This table gathers electron affinity, ionisation energy and minimum direct gap for 7 single layers. All of them came from PW91 calculations run in GPAW 26.7.0. The atomic positions and cells came from an earlier relaxation with PBE+D3(BJ).

```
crystal    electron affinity (eV)  ionisation energy (eV)  minimum direct gap (eV)
MoSe2                        3.81                   5.341                    1.535
WMo2S6                       4.14                   5.940                    1.800
PtSe2                        4.38                   5.698                    1.537
InAgCl4                      4.50                   6.472                    1.977
ZrHf3Se7S                    5.16                   5.539                    0.416
Hf2SnS6                      5.58                   6.559                    1.524
ZrSnS4                       6.36                   6.531                    0.784
```

Among these crystals, ZrSnS4 had the largest electron affinity, at 6.36 eV, and MoSe2 the smallest, at 3.81 eV. The ionisation energy and the electron affinity tended to go up together in this table. One exception was WMo2S6 compared with ZrHf3Se7S. Its ionisation energy was higher, at 5.940 eV versus 5.539 eV, but its electron affinity, at 4.14 eV, was smaller than the 5.16 eV of ZrHf3Se7S. For the 4 crystals that contain sulfur, the average electron affinity was 5.31 eV. The remaining crystals averaged 4.23 eV.